## Table of longitudinal speed of sound and density for a set of crystals that contain iron

Calculations with PET-OMat-S in UPET 0.3.1 have now been completed for 14 crystals that contain iron, and the table presents the resulting longitudinal speed of sound and density.

| crystal | structure | longitudinal speed of sound (km/s) | density (g/cm³) |
|---|---|---|---|
| InFe2Pb | Imm2 | 3.5 | 9.52 |
| FeCoNi | I4mm | 5.3 | 8.64 |
| FeCo3B2 | Fmm2 | 7.1 | 8.04 |
| FeNi2Pt | Pmma | 4.9 | 12.31 |
| MnFe4Pd3Pt2 | Pm | 4.7 | 11.63 |
| Fe3Co3Ni2 | P2/m | 5.4 | 8.59 |
| FeNiAs4 | R-3m | 4.9 | 7.09 |
| MnFeCo2 | I-4m2 | 5.5 | 8.71 |
| Li2FeO3 | Cmc2_1 | 5.7 | 2.92 |
| MnFeB2 | Pmn2_1 | 8.2 | 6.71 |
| FeNi2Ir3 | P3m1 | 5.2 | 16.12 |
| AlFe2Sn | P-3m1 | 5.3 | 7.82 |
| Ti6FeTeS | P-6 | 5.9 | 5.81 |
| Fe4TeS7 | R3 | 7.4 | 5.66 |

Among all entries, the longitudinal speed of sound is highest for MnFeB2, with 8.2 km/s, and lowest for InFe2Pb, with 3.5 km/s. On the whole, longitudinal speed of sound and density move in opposite directions across the table, although individual crystals depart from this. MnFeCo2 and FeNiAs4 form an exception: the higher longitudinal speed of sound belongs to MnFeCo2 (5.5 km/s, compared with 4.9 km/s), whereas its density (8.71 g/cm³) is higher than that of FeNiAs4 (7.09 g/cm³).